## Films with (10-10) faces: work function, density of states near the Fermi level and net spin moment per atom

Below are work function, density of states near the Fermi level and net spin moment per atom of 7 films with (10-10) faces. We calculated them with SIESTA at the WC level. The crystal structures were relaxed beforehand with PBE.

```
crystal	crystal structure	film	work function (eV)	DOS within 0.2 eV of the Fermi level (states/eV per atom)	net moment per atom (μB)
NiPd5(10-10)	P-3m1	9.6 Å	5.0	1.80	0.41
ZnCo(10-10)	NiAs type	9.0 Å	4.4	0.93	0.67
TiAgGe(10-10)	–	12 Å, Ag at the surface	3.6	0.79	0.14
MnNiTe2(10-10)	P-3m1	14.1 Å	4.7	0.54	0.85
Ti3TlAg2Ge3(10-10)	–	12 Å, Tl at the surface	3.4	0.89	0.04
Ti3ZnAg2Ge3(10-10)	–	12 Å, Zn at the surface	3.8	0.68	0.09
Ti3Ag2PdGe3(10-10)	–	12 Å, Pd at the surface	3.6	0.73	0.15
```

The highest density of states near the Fermi level in the table belongs to NiPd5(10-10), at 1.80 states/eV per atom. The lowest belongs to MnNiTe2(10-10), at 0.54 states/eV per atom. Sorting by density of states near the Fermi level does not bring any clear order into the work function.